Listed here are 15 crystals that contain magnesium with their volume per atom, band gap and formation energy, calculated with r2SCAN in VASP 6.6.1.

| crystal | structure | volume per atom (Å³) | band gap (eV) | formation energy (eV/atom) |
|---|---|---|---|---|
| CaMg2Pb | P4/mmm | 27.805 | 0.00 | -0.13 |
| Mg3SnTe2Se2 | Pmmm | 25.317 | 0.00 | -0.91 |
| Ca3MgSe4 | Pm-3m | 24.957 | 1.80 | -2.06 |
| MgZnS2 | R-3m | 22.744 | 2.42 | -1.03 |
| CaMg2AsP | P3m1 | 22.395 | 1.73 | -1.14 |
| Mg10TlCd | C2 | 22.180 | 0.00 | -0.03 |
| Mg6AuSb | Amm2 | 21.744 | 0.00 | -0.20 |
| MgPd3 | Cu3Au type | 15.206 | 0.00 | -0.47 |
| MgZnCd2O4 | Cmc2_1 | 13.969 | 1.01 | -1.73 |
| MgZn5Al4N8 | C2 | 12.590 | 1.72 | -0.75 |
| Mg4PdO6 | R-3c | 10.753 | 2.49 | -2.11 |
| Mg6TeSeO12 | R-3 | 10.592 | 3.42 | -2.28 |
| MgF2 | Pa-3 | 9.911 | 8.07 | -3.82 |
| MgZnO2 | I4_1/amd | 9.509 | 2.59 | -2.30 |
| Mg4ZnO5 | C2/m | 9.340 | 4.36 | -2.75 |

Crystals with a higher formation energy mostly have a smaller band gap. The tendency does not hold for MgZnS2 and MgZnCd2O4. Although the formation energy of MgZnS2 is higher (-1.03 eV/atom against -1.73 eV/atom), its band gap is larger (2.42 eV against 1.01 eV).